Unnamed-code calculations at the HSE06 level supplied the band gaps of the 14 crystals that contain silicon collected here. Before these calculations, the crystal structures were relaxed with PBEsol. The mean atomic mass column is read off the formula, not computed in the runs.

```
crystal     structure  mean atomic mass (u)  band gap (eV)
Zr2TiNiSi4         Pm                 50.17           0.00
Si7PbC8          P3m1                 31.24           0.86
TiTaSiC3         Imm2                 48.82           0.00
Hf3SiN4         Pm-3m                 77.45           0.00
TiSiO4          P-3m1                 23.32           4.94
Fe6SiGeB          P-6                 49.62           0.00
HfTiSi4N8          Pm                 32.20           3.24
Ru2SiGe          P2_1                 75.71           0.65
Si14SnPb        P-42m                 44.94           0.43
Si3N4            P31c                 20.04           6.11
Si2GeO6            C2                 24.98           6.69
Er2Si2O7         C2/m                 45.70           6.32
Si2Ge2PbC5        R3m                 46.87           0.87
HfSi2O6            C2                 36.74           6.83
```

Crystals with a larger band gap tend to have a lower mean atomic mass. Er2Si2O7 and Si7PbC8 do not fit the pattern. The band gap of Er2Si2O7, 6.32 eV, is larger than that of Si7PbC8, 0.86 eV, but its mean atomic mass is higher: 45.70 u versus 31.24 u. Averaged over the 4 crystals that contain oxygen, the band gap comes to 6.20 eV. For the others it is 1.22 eV.

Whether every crystal here can actually be made is a question these calculations cannot answer, and some are known only on paper.